Using Quantum ESPRESSO at the WC level, I obtained the minimum direct gaps of 7 crystals of two elements, as listed below. The structures used here had already been relaxed with PBE+D3(BJ). The mean atomic mass is not a result of my calculations. It follows directly from the formula.

| crystal | minimum direct gap (eV) | mean atomic mass (u) |
|---|---|---|
| InSe (P6_3/mmc) | 0.31 | 97 |
| MoSe2 (P6_3/mmc) | 1.46 | 85 |
| WS2 (P6_3/mmc) | 1.82 | 83 |
| HfS2 (CdI2 type) | 1.72 | 81 |
| SnS2 (CdI2 type) | 1.56 | 61 |
| MoS2 (P6_3/mmc) | 1.70 | 53 |
| ZrS2 (CdI2 type) | 1.36 | 52 |

The minimum direct gap is largest for WS2, with 1.82 eV, and smallest for InSe, with 0.31 eV. No clear tendency links the minimum direct gap to the mean atomic mass among these crystals.